# Net spin moment per atom, work function, density of states near the Fermi level and surface energy of films with (311) faces

We ran PBEsol calculations in VASP for 6 films with (311) faces, and the table gives their net spin moment per atom, work function, density of states near the Fermi level and surface energy.

| crystal | crystal structure | film | net moment per atom (μB) | work function (eV) | DOS within 0.2 eV of the Fermi level (states/eV per atom) | surface energy (J/m²) |
|---|---|---|---|---|---|---|
| Ni(311) | fcc | 11.5 Å | 0.7 | 4.8 | 1.698 | 2.721 |
| FeNi3(311) | Cu3Au type | 5.3 Å | 1.2 | 4.6 | 1.129 | 2.825 |
| Co3Rh(311) | Cu3Au type | 5.4 Å | 1.6 | 4.6 | 1.380 | 2.779 |
| Co(311) | fcc | 10.4 Å | 1.7 | 4.6 | 1.113 | 2.982 |
| AlNi3(311) | Cu3Au type | 5.3 Å | 0.2 | 4.6 | 1.157 | 2.637 |
| MnNi3(311) | Cu3Au type | 6.3 Å | 1.3 | 4.5 | 1.325 | 2.783 |

In most pairs, the crystal with the higher surface energy also has the larger net spin moment per atom. The tendency does not hold for FeNi3(311) and Co3Rh(311). The surface energy of FeNi3(311) is higher, at 2.825 J/m² against 2.779 J/m², but its net spin moment per atom is smaller: 1.2 μB against 1.6 μB.